### Crystals of space group P-6m2, calculated elastic constant C11, elastic constant C13 and shear modulus

Table lists 8 crystals of space group P-6m2 with elastic constant C11, elastic constant C13 and shear modulus, calculated with MACE-MPA-0 in MACE 0.3.16. Calculations like these say nothing about whether each crystal can actually be made. Some of them exist only on paper.

| crystal | C11 (GPa) | C13 (GPa) | shear modulus (GPa) |
|---|---|---|---|
| Fe3Cu3Sn2 | 158 | 75.95 | 39.29 |
| ZnCo3NiCu3 | 259 | 89.21 | 60.12 |
| V4ZnPbC2 | 272 | 111.71 | 67.47 |
| Sc2ZnSiO6 | 205 | 93.88 | 33.32 |
| Cr3Co3Ge2 | 259 | 97.42 | 60.23 |
| Ti4AlCdC2 | 240 | 61.60 | 70.83 |
| Co6RuW | 418 | 138.07 | 125.67 |
| LiAl7 | 99 | 45.42 | 16.42 |

Where the elastic constant C11 is higher, the elastic constant C13 is mostly higher too. ZnCo3NiCu3 vs Sc2ZnSiO6: the elastic constant C11 of ZnCo3NiCu3 is higher (259 GPa vs 205 GPa), its elastic constant C13 lower (89.21 GPa vs 93.88 GPa). Contrary to the trend. Range of elastic constant C11: from 99 GPa for LiAl7 to 418 GPa for Co6RuW. Averaged over the 3 crystals that contain cobalt, the elastic constant C11 is 312 GPa. Over the rest it is 195 GPa.